Calculated bulk modulus and transverse speed of sound for crystals of space group P3m1

The table lists the bulk modulus and transverse speed of sound of 13 crystals of space group P3m1, calculated with PBE+D3(BJ) in CP2K.

| crystal | bulk modulus (GPa) | transverse speed of sound (km/s) |
|---|---|---|
| AlInSbAs | 53.5 | 2.3 |
| ZnHgSe2 | 53.2 | 1.6 |
| AlIn2As3 | 58.8 | 2.4 |
| Cd4TeSe2S | 47.3 | 1.4 |
| ZnSiN2 | 175.5 | 4.4 |
| ZnCd2SeS2 | 57.1 | 1.9 |
| Cd2HgSeS2 | 53.4 | 1.6 |
| Ge3Pb | 41.1 | 2.0 |
| Al3As2P | 77.1 | 3.6 |
| AlInSbP | 57.8 | 2.5 |
| AlInBi2 | 38.8 | 1.6 |
| In3AsP2 | 60.8 | 2.4 |
| InAlSb2 | 47.1 | 2.2 |

ZnSiN2 tops the table in bulk modulus with 175.5 GPa. AlInBi2 sits at the bottom with 38.8 GPa. In general, where the transverse speed of sound is higher, the bulk modulus is higher too. Ge3Pb and ZnHgSe2 go the other way. Ge3Pb has the higher transverse speed of sound, 2.0 km/s against 1.6 km/s, and still its bulk modulus is lower, 41.1 GPa against 53.2 GPa.

The calculations say nothing about whether each of these crystals can be made. Some of them exist only on paper.